Computed elastic constant C11, Poisson's ratio, formation energy and maximum zone-centre phonon frequency without LO shift of selected crystals of four elements

Listed here are the elastic constant C11, Poisson's ratio, formation energy and maximum zone-centre phonon frequency without LO shift of 7 crystals of four elements, as obtained from PET-MAD-S 1.6+D3(BJ) calculations run in UPET 0.3.1.

| crystal | C11 (GPa) | Poisson's ratio | formation energy (eV/atom) | max. phonon at Γ, no LO shift (cm⁻¹) |
|---|---|---|---|---|
| Zn3Si2GeN6 (P31m) | 326.28 | 0.27 | -0.5666 | 1004.0 |
| Sc3Al4InN8 (R-3m) | 470.30 | 0.20 | -1.5721 | 740.7 |
| Al4TeSe2S (R3m) | 92.62 | 0.25 | -0.7351 | 450.9 |
| CdCu2SiSe4 (I-42m) | 87.66 | 0.34 | -0.4595 | 404.1 |
| AlGaAg2Se4 (I-4) | 75.05 | 0.36 | -0.6223 | 348.7 |
| ZnHgSeS (R3m) | 81.72 | 0.35 | -0.5474 | 275.0 |
| GaIn7TeSe7 (P3m1) | 68.00 | 0.27 | -0.6265 | 255.0 |

Crystals with a higher elastic constant C11 mostly have a higher maximum zone-centre phonon frequency without LO shift as well. Compare Sc3Al4InN8 with Zn3Si2GeN6. The elastic constant C11 of Sc3Al4InN8 is higher (470.30 GPa against 326.28 GPa), while its maximum zone-centre phonon frequency without LO shift is lower (740.7 cm⁻¹ against 1004.0 cm⁻¹), contrary to the tendency.